### Defect formation energy and gap between filled and empty levels for a set of point defects in crystals that contain lead

Below you will find 11 point defects in crystals that contain lead with their defect formation energy and gap between filled and empty levels, all of them computed with r2SCAN in GPAW.

```
crystal     crystal structure                                                      defect  defect formation energy (eV)  gap between filled and empty levels (eV)
PbHBrO                   Pnma                                Pb vacancy, cell of 31 atoms                         4.807                                     0.567
Pb2SeS                   R-3m                           Pb interstitial, cell of 29 atoms                         2.602                                     0.503
Pb3TeSeS                 P3m1  Se-on-Pb antisite (next to 3 S and 3 Se), cell of 24 atoms                         2.494                                     0.742
MgPb2Se2S               P-3m1                                 S vacancy, cell of 23 atoms                         2.464                                     0.835
Pb2TeS                   R-3m                                Te vacancy, cell of 27 atoms                         2.427                                     0.374
PbSnS2                   Pmmm                  S vacancy (next to 6 Pb), cell of 23 atoms                         2.416                                     0.000
HgPb3Te3Se               Amm2        Te vacancy (next to 2 Hg and 4 Pb), cell of 31 atoms                         1.775                                     0.000
SnPb4S5                  Immm                  Pb vacancy (site 2 of 2), cell of 29 atoms                         1.324                                     0.643
HgPbTeS                   R3m                                 S vacancy, cell of 31 atoms                         1.123                                     0.149
Na2MgPb              P6_3/mmc                           Pb interstitial, cell of 33 atoms                         0.956                                     0.000
CdPb4Te4S                 R3m           Cd-on-Pb antisite (site 1 of 4), cell of 30 atoms                         0.275                                     0.781
```

The defect formation energy does not follow the gap between filled and empty levels in any obvious pattern here. Of all the crystals here, the Pb vacancy in PbHBrO has the highest defect formation energy (4.807 eV), while the Cd-on-Pb antisite in CdPb4Te4S has the lowest (0.275 eV). These are neutral defects, and the energies count atoms as exchanged with the pure elements.